### Calculated lattice parameter a and formation energy of crystals of space group C222_1 that contain phosphorus

Here are 6 crystals of space group C222_1 that contain phosphorus with their lattice parameter a and formation energy, all calculated with PET-MAD-S 1.6 in UPET.

| crystal | a (Å) | formation energy (eV/atom) |
|---|---|---|
| AlGa2AsP2 | 5.53 | -0.5537 |
| Al3AsP2 | 5.55 | -0.6917 |
| In3AsP2 | 5.97 | -0.3753 |
| In3As2P | 6.04 | -0.3765 |
| AlGaInSb2P | 6.06 | -0.2938 |
| In3SbP2 | 6.13 | -0.2917 |

AlGa2AsP2 has the smallest lattice parameter a, 5.53 Å, and In3SbP2 the largest, 6.13 Å. Crystals with a higher formation energy mostly have a larger lattice parameter a as well, though not without exception.

Against this tendency, AlGa2AsP2 has a higher formation energy than Al3AsP2 (-0.5537 eV/atom against -0.6917 eV/atom) and yet a smaller lattice parameter a (5.53 Å against 5.55 Å). Averaged over the crystals that contain aluminium, 3 in all, the lattice parameter a is 5.71 Å. For the rest it is 6.05 Å.